### Computed elastic constant C11 and elastic constant C12 for a set of crystals of space group I-4

The following values of elastic constant C11 and elastic constant C12 for 12 crystals of space group I-4 are calculated, not measured. The calculations used MACE-MPA-0 as implemented in MACE. The mean atomic mass is not a calculated result but follows directly from the formula.

<table>
<tr><th>crystal</th><th>mean atomic mass (u)</th><th>C11 (GPa)</th><th>C12 (GPa)</th></tr>
<tr><td>Al2AsPO8</td><td>24.0</td><td>44.97</td><td>3</td></tr>
<tr><td>AlPSe4</td><td>62.3</td><td>33.22</td><td>3</td></tr>
<tr><td>GaAuGeTe4</td><td>121.4</td><td>36.38</td><td>20</td></tr>
<tr><td>CaCu2GeSe4</td><td>69.5</td><td>61.77</td><td>42</td></tr>
<tr><td>RbLaAu4O8</td><td>81.4</td><td>116.03</td><td>58</td></tr>
<tr><td>Al5SbP4</td><td>38.1</td><td>134.39</td><td>59</td></tr>
<tr><td>Zr2HfSnS8</td><td>61.3</td><td>141.75</td><td>80</td></tr>
<tr><td>Mg4SiGeO8</td><td>23.3</td><td>121.21</td><td>80</td></tr>
<tr><td>MgSi2GeN4</td><td>26.1</td><td>271.99</td><td>115</td></tr>
<tr><td>MgAg2SiO4</td><td>41.5</td><td>79.43</td><td>122</td></tr>
<tr><td>LuScTa2O8</td><td>59.2</td><td>213.55</td><td>190</td></tr>
<tr><td>Zr2HfSiO8</td><td>43.1</td><td>318.26</td><td>224</td></tr>
</table>

Crystals with a higher elastic constant C11 generally have a higher elastic constant C12 as well, though not without exception. Al5SbP4 does not follow this pattern: its elastic constant C11 is higher than that of MgAg2SiO4 (134.39 GPa against 79.43 GPa), yet its elastic constant C12 is lower (59 GPa against 122 GPa). Crystals that contain phosphorus, of which there are 3, have a mean elastic constant C12 of 22 GPa. The rest average 103 GPa.